## Computed Young's modulus and Grüneisen parameter of crystals of space group P-3m1

For 14 crystals of space group P-3m1, the table gives the Young's modulus and Grüneisen parameter as calculated with PET-OMAD-S. The calculations were run in UPET 0.3.1.

| crystal | Young's modulus (GPa) | Grüneisen parameter at 300 K |
|---|---|---|
| CdPb2S3 | 61.97 | 2.16 |
| Sc3Ag2Ir | 113.40 | 1.90 |
| Y3InAg2 | 64.80 | 1.87 |
| Y3CuAu2 | 87.01 | 1.84 |
| Y3Ag2Ir | 92.85 | 1.77 |
| ZrTi2Os3 | 269.31 | 1.75 |
| Ti2TaC2N | 423.13 | 1.64 |
| Hf2TaC2N | 423.32 | 1.61 |
| Zr2TaC2N | 387.95 | 1.59 |
| ZrHf2C3 | 376.50 | 1.44 |
| La2SeO2 | 96.63 | 1.44 |
| SrCd2P2 | 88.80 | 1.33 |
| Rb2PdC2 | 37.50 | 1.18 |
| BaCd2Sb2 | 35.04 | 0.83 |

The Grüneisen parameter ranges from 0.83 for BaCd2Sb2 to 2.16 for CdPb2S3. Comparing the Young's modulus with the Grüneisen parameter, there is no clear relation between them for this set of crystals. No uniform trend of the Grüneisen parameter accompanies the steps down the group in Ti2TaC2N 1.64, Zr2TaC2N 1.59, Hf2TaC2N 1.61. For the 3 crystals that contain silver, the average Grüneisen parameter is 1.85. For all the others it is 1.53.

These results don't settle whether the crystals can be made. Some of them exist only on paper.